Calculations with PBEsol in VASP gave the degree of spin polarisation near the Fermi level and formation energy of 10 crystals that contain copper, which are listed in the table.

```
crystal,degree of spin polarisation (%),formation energy (eV/atom)
CsCuBrCl2 (Cmcm),80,-1.1157
MgCd2CuO4 (R3m),46,-1.2239
TiAlNiCu (P4mm),8,-0.3696
K2MnCuF6 (Fm-3m),100,-2.3731
CrIn2FeCu4 (R-3m),36,0.1885
Sr2CuTeO6 (Fm-3m),70,-1.8914
TiVCd3Cu3 (P4mm),9,0.1711
Ba2MnCu2Se2O2 (I4/mmm),79,-1.4534
Ti2MnCuO6 (R3),95,-2.3100
CeCuSn (P6_3mc),83,-0.4504
```

CrIn2FeCu4 had the highest formation energy, at 0.1885 eV/atom, and K2MnCuF6 the lowest, at -2.3731 eV/atom. The degree of spin polarisation near the Fermi level mostly fell as the formation energy rose across the table. Against this, CeCuSn had a higher formation energy than Sr2CuTeO6 (-0.4504 eV/atom and -1.8914 eV/atom), while its degree of spin polarisation near the Fermi level was higher (83 % and 70 %). CrIn2FeCu4 and TiAlNiCu did not follow the tendency either. Although CrIn2FeCu4 had the higher formation energy, 0.1885 eV/atom to -0.3696 eV/atom, its degree of spin polarisation near the Fermi level of 36 % was higher than the 8 % found for TiAlNiCu. The 3 crystals that contain manganese had a mean formation energy of -2.0455 eV/atom. The others had a mean of -0.6702 eV/atom.